### Comparing crystals that contain cadmium by longitudinal speed of sound and transverse speed of sound

Here we look at 16 crystals that contain cadmium. For each one, the table gives the longitudinal speed of sound and transverse speed of sound as calculated with PET-MAD-S 1.6 using UPET.

| crystal | structure | longitudinal speed of sound (km/s) | transverse speed of sound (km/s) |
|---|---|---|---|
| Mg3CdO4 | Pm-3m | 7.6 | 4.391 |
| MgCdO2 | P4/mmm | 6.4 | 3.494 |
| CaCdF4 | Pmmn | 5.4 | 2.626 |
| CdGeCS | Pmm2 | 5.2 | 2.696 |
| CdZnS2 | P-4m2 | 4.6 | 2.251 |
| Be3CdHgSe5 | Imm2 | 4.3 | 2.379 |
| Mg10TlCd | C2 | 4.3 | 2.309 |
| CdCu3SeS3 | Amm2 | 4.3 | 1.669 |
| Cd8Se5S3 | C2/m | 4.1 | 2.211 |
| Al3Ga3Cd2 | P-4m2 | 3.8 | 1.476 |
| BaCd2As2 | P-3m1 | 3.7 | 2.116 |
| CdSn2Pb3S6 | Pm | 3.3 | 1.793 |
| CdPb2Se3 | P-3m1 | 3.2 | 1.618 |
| CdHg2Se3 | P3m1 | 3.0 | 1.376 |
| CdHg3Te3S | Pmm2 | 2.9 | 1.335 |
| CdTe | NiAs type | 2.8 | 0.817 |

Looking down the column, Mg3CdO4 has the highest transverse speed of sound in the table (4.391 km/s), while CdTe has the lowest (0.817 km/s). One trend stands out: when the longitudinal speed of sound is higher, the transverse speed of sound is in most cases higher too. Exceptions do occur, such as CdZnS2 compared with Be3CdHgSe5. With 4.6 km/s against 4.3 km/s, CdZnS2 has the higher longitudinal speed of sound, but its transverse speed of sound (2.251 km/s) is lower than that of Be3CdHgSe5 (2.379 km/s). Likewise, comparing CdCu3SeS3 and Cd8Se5S3 shows that the tendency does not always hold. The longitudinal speed of sound is higher for CdCu3SeS3 (4.3 km/s) than for Cd8Se5S3 (4.1 km/s), but the transverse speed of sound is lower for CdCu3SeS3 (1.669 km/s) than for Cd8Se5S3 (2.211 km/s).

Whether all of these crystals can be made is not something these calculations show. Some of them exist only on paper.